# Mean nearest-neighbour distance, elastic constant C44 and elastic constant C33 of crystals of space group P-3m1

The table lists the mean nearest-neighbour distance, elastic constant C44 and elastic constant C33 of 9 crystals of space group P-3m1, calculated with PET-MAD-S 1.6 in UPET. Unlike the other quantities, the mean atomic mass is obtained from the formula rather than from the calculations.

```
crystal,mean nearest-neighbour distance (Å),mean atomic mass (u),C44 (GPa),C33 (GPa)
Nb4Si2CN,2.32,57,181.1,358.02
InAuPd2,2.76,131,56.2,237.04
GaTlAg2O4,2.09,69,7.4,341.60
Cd2PbSe2S,2.85,104,30.1,96.89
NaLiNb2O4,2.16,35,65.3,228.35
InAu3Pd4,2.69,141,53.3,174.25
Hf4Al2CN,2.42,99,122.8,274.27
HfMo3N4,2.20,65,232.5,603.73
SrCaCd4Sb4,2.96,106,16.7,67.01
```

A higher elastic constant C33 generally goes with a smaller mean nearest-neighbour distance in this set. The tendency does not hold for Nb4Si2CN relative to NaLiNb2O4: with 358.02 GPa against 228.35 GPa, Nb4Si2CN has the higher elastic constant C33, but its mean nearest-neighbour distance of 2.32 Å is larger than that of NaLiNb2O4, 2.16 Å. Likewise, HfMo3N4 has a higher elastic constant C33 than GaTlAg2O4 (603.73 GPa and 341.60 GPa, respectively), while the mean nearest-neighbour distance of HfMo3N4 (2.20 Å) is larger than that of GaTlAg2O4 (2.09 Å). For the 3 crystals that contain nitrogen, the elastic constant C33 averages 412.01 GPa. The other crystals average 190.86 GPa. The elastic constant C33 of HfMo3N4, 603.73 GPa, is the highest elastic constant C33 in the set. At the other end lies SrCaCd4Sb4, with 67.01 GPa.